Calculated band gaps of crystals that contain silicon

Calculations with PBE, run in GPAW with local orbitals, provide the band gaps of the 8 crystals that contain silicon below. The formula gives the mean atomic mass directly. It is not an outcome of the calculations.

| crystal | structure | band gap (eV) | mean atomic mass (u) |
|---|---|---|---|
| Si3GeSn2 | P3m1 | 0.0 | 65.7 |
| Co2PtIrSi4 | Pm | 0.0 | 77.2 |
| Sc5Si3 | P6_3/mcm | 0.0 | 38.6 |
| ZrSiO4 | Cmmm | 1.2 | 30.6 |
| GaCuSi | P4_2/mmc | 0.0 | 53.8 |
| SiSn | P3m1 | 0.3 | 73.4 |
| GeSiC2 | P3m1 | 1.7 | 31.2 |
| Si3SnO8 | Immm | 3.0 | 27.6 |

As a rule, the mean atomic mass is lower where the band gap is larger, with some exceptions. One exception involves SiSn and Sc5Si3. The band gap of SiSn (0.3 eV) exceeds that of Sc5Si3 (0.0 eV), while its mean atomic mass (73.4 u) is higher than that of Sc5Si3 (38.6 u).